**Results for crystals with the half-Heusler structure: lattice parameter a and density**

The lattice parameter a and density of 21 crystals with the half-Heusler structure were computed at the PBEsol level with CP2K. The table below collects the results.

```
crystal   a (Å)  density (g/cm³)
HfPtSi   6.0429           12.090
TaFeSb   5.9219           11.468
LuNiBi   6.3546           11.458
YPtBi    6.6981           10.896
NbFeBi   6.0708           10.620
PtSiGe   5.8991            9.571
YPtSb    6.5702            9.502
YPtAs    6.3533            9.296
YPtP     6.2345            8.633
VRuSb    6.0142            8.359
InAgO    5.8153            8.062
NiPdSi   5.5465            7.520
YNiSb    6.3098            7.122
MgNiSb   6.0842            6.039
ScZnSb   6.4308            5.797
NaAgO    5.6073            5.533
MgZnSn   6.4684            5.114
LiZnN    4.8718            4.959
BaIBr    8.0163            4.437
NaZnAs   6.2821            4.375
NaZnP    6.0744            3.537
```

No clear relation between density and lattice parameter a was seen in this table. For YPtP 6.2345 Å, YPtAs 6.3533 Å, YPtSb 6.5702 Å, YPtBi 6.6981 Å, in which one element moved down its group, the lattice parameter a went up at every step. Although BaIBr and NaZnAs were nearly matched in density (4.437 g/cm³ against 4.375 g/cm³), the lattice parameter a came out at 8.0163 Å for BaIBr and 6.2821 Å for NaZnAs.